**How point defects in crystals that contain selenium compare: substitution energy and distance to the site's neighbours**

We calculated the substitution energy and distance to the site's neighbours of 7 point defects in crystals that contain selenium. The method was PBE+D3(BJ), and the program was GPAW 26.7.0. The results fill the table below.

```
crystal,crystal structure,defect,substitution energy (eV),mean distance to neighbours (Å)
GeSnSe3S,P3m1,"Ta-doped, −1.6% biaxial strain in the (0001) plane, cell of 24 atoms",-1.3,2.534
Se,P3_121,"Bi-doped, cell of 27 atoms",0.0,2.750
GaInSe2,P-6m2,"Cd-doped, cell of 32 atoms",0.8,2.607
Mo2SeS3,P3m1,"Cl-doped, cell of 24 atoms",1.2,2.478
Ga4Se3S,P3m1,"Sn-doped, cell of 32 atoms",1.5,2.639
Ga2SeS,P-6m2,"Ge-doped, cell of 32 atoms",1.7,2.474
Mo4Se5S3,P3m1,"Sb-doped, cell of 36 atoms",2.2,2.731
```

At the top for substitution energy stands Sb-doped Mo4Se5S3, with 2.2 eV. At the bottom stands Ta-doped GeSnSe3S, with -1.3 eV. There is no obvious pattern between the distance to the site's neighbours and the substitution energy in these data. Two points about the defects. They are neutral, and their energies are for atoms exchanged with the pure elements.